Calculated electron affinity, ionisation energy and minimum direct gap of films with (11-20) faces

Below are PBE values of electron affinity, ionisation energy and minimum direct gap for 8 films with (11-20) faces, all calculated with CP2K 2026.2. The geometries come from a prior relaxation with PBEsol.

| crystal | crystal structure | film | electron affinity (eV) | ionisation energy (eV) | minimum direct gap (eV) |
|---|---|---|---|---|---|
| WO3(11-20) | P6/mmm | 12.3 Å | 6.3 | 6.967 | 1.13 |
| Al4InAs3P2(11-20) | R3m | 6.0 Å | 5.1 | 5.438 | 0.37 |
| GaAgO2(11-20) | P3m1 | 4.7 Å | 5.0 | 6.135 | 1.26 |
| AlGaCu2O4(11-20) | P-3m1 | 4.4 Å | 3.8 | 4.543 | 0.79 |
| Si5Ge(11-20) | P3m1 | 7.8 Å, H-capped | 3.4 | 4.710 | 1.27 |
| AlN(11-20) | P6_3/mmc | 9.9 Å | 2.6 | 4.772 | 2.15 |
| Si2GeSn(11-20) | P3m1 | 4.0 Å, H-capped | 2.6 | 5.240 | 2.83 |
| Li2HCl(11-20) | R-3m | 5.0 Å | 1.8 | 5.198 | 3.43 |

Of all entries, Li2HCl(11-20) has the largest minimum direct gap, at 3.43 eV, and Al4InAs3P2(11-20) the smallest minimum direct gap, at 0.37 eV. Crystals with a larger minimum direct gap tend to have a smaller electron affinity. Compared with Al4InAs3P2(11-20), WO3(11-20) has a larger minimum direct gap (1.13 eV versus 0.37 eV) and yet a larger electron affinity (6.3 eV versus 5.1 eV). A mean minimum direct gap of 1.06 eV holds for the 3 crystals that contain oxygen, compared with 2.01 eV for the remaining ones.